Films that contain silicon: density of states near the Fermi level and work function

This table gives calculated values of the density of states near the Fermi level and work function for 12 films that contain silicon. The calculations were carried out with vdW-DF2 in SIESTA. The atomic positions and cell shapes were optimized in advance with another method, PBEsol.

| crystal | crystal structure | film | DOS within 0.2 eV of the Fermi level (states/eV per atom) | work function (eV) |
|---|---|---|---|---|
| ZrCo2Si2(100) | I4/mmm | 7.4 Å | 1.01 | 4.371 |
| TaSi2(0001) | P6_422 | 6.6 Å | 0.87 | 4.190 |
| TiSiGe(001) | C2/c | 10.8 Å | 0.64 | 3.839 |
| TiNbSi2(010) | Immm | 8.9 Å | 0.64 | 3.739 |
| TiTa2Si6(001) | C222 | 13.1 Å | 0.59 | 4.044 |
| NiSi(110) | Pnma | 5.6 Å | 0.51 | 4.721 |
| TiWSi4(110) | F222 | 8.1 Å | 0.51 | 4.276 |
| CoNiSi2(001) | P2_1 | 8.9 Å | 0.49 | 4.713 |
| CoNiSiGe(010) | Pmc2_1 | 17.5 Å | 0.36 | 4.202 |
| NiPdSi2(010) | Pmn2_1 | 21.5 Å | 0.34 | 4.803 |
| NiSi2(311) | fluorite | 8.1 Å | 0.26 | 4.963 |
| NiPtSi2(110) | P4mm | 9.2 Å | 0.23 | 4.805 |

- A higher density of states near the Fermi level usually goes together with a smaller work function in this table.
- Not every pair follows this rule. With 1.01 states/eV per atom against 0.59 states/eV per atom, ZrCo2Si2(100) has a higher density of states near the Fermi level than TiTa2Si6(001), but its work function is larger: 4.371 eV compared with 4.044 eV.
- Among the crystals in the table, NiSi2(311) has the largest work function, at 4.963 eV, and TiNbSi2(010) the smallest, at 3.739 eV.
- Averaged over the 6 crystals that contain nickel, the work function is 4.701 eV. For the remaining crystals the mean is 4.077 eV.